### Density of states near the Fermi level, Poisson's ratio and elastic constant C13 of crystals of space group P6_3/mmc

Below are density of states near the Fermi level, Poisson's ratio and elastic constant C13 for 9 crystals of space group P6_3/mmc. All values come from PBEsol calculations run in VASP.

| crystal | DOS within 0.2 eV of the Fermi level (states/eV per atom) | Poisson's ratio | C13 (GPa) |
|---|---|---|---|
| Zr2RuB | 0.85 | 0.37 | 138.6 |
| GaHgO2 | 0.45 | 0.36 | 58.8 |
| TiC | 0.12 | 0.33 | 89.6 |
| Zr2GaC | 0.37 | 0.22 | 73.5 |
| Pd | 2.17 | 0.40 | 153.3 |
| Nb2AsC | 0.36 | 0.25 | 176.1 |
| Zr2RuN | 0.40 | 0.32 | 139.3 |
| Mg3Cd | 0.33 | 0.26 | 27.9 |
| Li2MgGa | 0.45 | 0.32 | 4.1 |

At 2.17 states/eV per atom, the density of states near the Fermi level of Pd is the highest in the table. At 0.12 states/eV per atom, that of TiC is the lowest. For most crystals, the higher the density of states near the Fermi level, the higher the Poisson's ratio. Zr2GaC and TiC go against this. Zr2GaC has the higher density of states near the Fermi level (0.37 states/eV per atom against 0.12 states/eV per atom), yet its Poisson's ratio, 0.22, is lower than that of TiC, 0.33.